### Table of elastic constant C12, transverse speed of sound and effective electron mass for crystals of space group R3m

Calculated here with PBEsol in VASP 6.6.1: elastic constant C12, transverse speed of sound and effective electron mass of 9 crystals of space group R3m, one row per crystal.

| crystal | C12 (GPa) | transverse speed of sound (km/s) | electron mass (mₑ) |
|---|---|---|---|
| AlGa4As2P3 | 48 | 3.328 | 0.10 |
| Al4SbAs2P | 43 | 3.214 | 0.32 |
| AlGaIn3P5 | 47 | 2.958 | 0.10 |
| Al4Sb3As | 36 | 2.721 | 0.10 |
| Zn2SeS | 50 | 2.552 | 0.13 |
| Zn3Cd2Se2S3 | 51 | 2.156 | 0.11 |
| ZnCd3SeS3 | 48 | 1.995 | 0.11 |
| CsGeCl3 | 6 | 1.719 | 0.49 |
| CsNO3 | 13 | 1.235 | 2.56 |

Sorting by transverse speed of sound roughly reverses the order by effective electron mass, with a higher transverse speed of sound usually meaning a smaller effective electron mass. Compared with Zn3Cd2Se2S3, Al4SbAs2P has a higher transverse speed of sound, 3.214 km/s against 2.156 km/s, and nevertheless a larger effective electron mass, 0.32 mₑ against 0.11 mₑ.